Table of longitudinal speed of sound and estimated Vickers hardness: crystals of space group P3m1

The table collects calculated longitudinal speed of sound and estimated Vickers hardness for 14 crystals of space group P3m1. The method was PET-OMat-S, and the program UPET.

\begin{tabular}{lrr}
\hline
crystal & longitudinal speed of sound (km/s) & estimated Vickers hardness (GPa) \\
\hline
B3P2N & 11.166 & 21.96 \\
Ga6PN5 & 6.649 & 12.37 \\
Al4GaBN6 & 8.907 & 10.94 \\
Al2InAsN2 & 6.085 & 7.71 \\
Al2BAs2P & 6.588 & 7.65 \\
Al6As5P & 6.040 & 6.17 \\
Al6SbP5 & 6.809 & 6.05 \\
Al3AsPN & 6.671 & 5.65 \\
GaInP2 & 5.161 & 5.63 \\
GaIn5P6 & 4.798 & 4.95 \\
Al5GaSb3As3 & 4.885 & 4.83 \\
Si4Ge5Sn2C & 4.796 & 4.45 \\
In4As3P & 4.054 & 3.96 \\
AlIn2Sb2As & 3.830 & 3.28 \\
\hline
\end{tabular}

- Crystals with a higher estimated Vickers hardness mostly have a higher longitudinal speed of sound as well.
- An exception is Al2InAsN2: its estimated Vickers hardness is higher than that of Al6SbP5 (7.71 GPa against 6.05 GPa), yet its longitudinal speed of sound is lower (6.085 km/s against 6.809 km/s).
- No crystal in the table exceeds B3P2N in longitudinal speed of sound, which reaches 11.166 km/s there, and none falls below AlIn2Sb2As, at 3.830 km/s.
- If we separate the 3 crystals that contain boron from the rest, we find a mean longitudinal speed of sound of 8.887 km/s for them and of 5.434 km/s for the others.

Calculations of this kind do not show whether all of these crystals can actually be made, and some of them exist only on paper.